**Films with (11-20) faces, density of states near the Fermi level and work function**

Calculated values, vdW-DF2 in SIESTA: density of states near the Fermi level and work function for 7 films with (11-20) faces, one row per crystal. I used structures relaxed beforehand with PBE.

| crystal | crystal structure | film | DOS within 0.2 eV of the Fermi level (states/eV per atom) | work function (eV) |
|---|---|---|---|---|
| LaY(11-20) | P3m1 | 7.4 Å | 1.80 | 2.2 |
| La3ScGe3(11-20) | P-6m2 | 7.0 Å | 0.80 | 3.2 |
| Ti2PBr(11-20) | P-6m2 | 8.4 Å | 0.80 | 3.6 |
| TiAl2CoNi2(11-20) | P3m1 | 8.2 Å | 0.75 | 4.3 |
| InNiAuSn(11-20) | P3m1 | 6.3 Å | 0.57 | 4.4 |
| HfTaN2(11-20) | P-6m2 | 9.1 Å | 0.48 | 3.9 |
| Ti2CN(11-20) | R-3m | 4.5 Å | 0.45 | 3.8 |

The work function of InNiAuSn(11-20), 4.4 eV, is the largest work function here, while that of LaY(11-20), 2.2 eV, is the smallest work function. Where the work function is larger, the density of states near the Fermi level is usually lower. The rule is not strict. One exception is TiAl2CoNi2(11-20): its work function is larger than that of Ti2CN(11-20) (4.3 eV against 3.8 eV), yet its density of states near the Fermi level is higher (0.75 states/eV per atom against 0.45 states/eV per atom).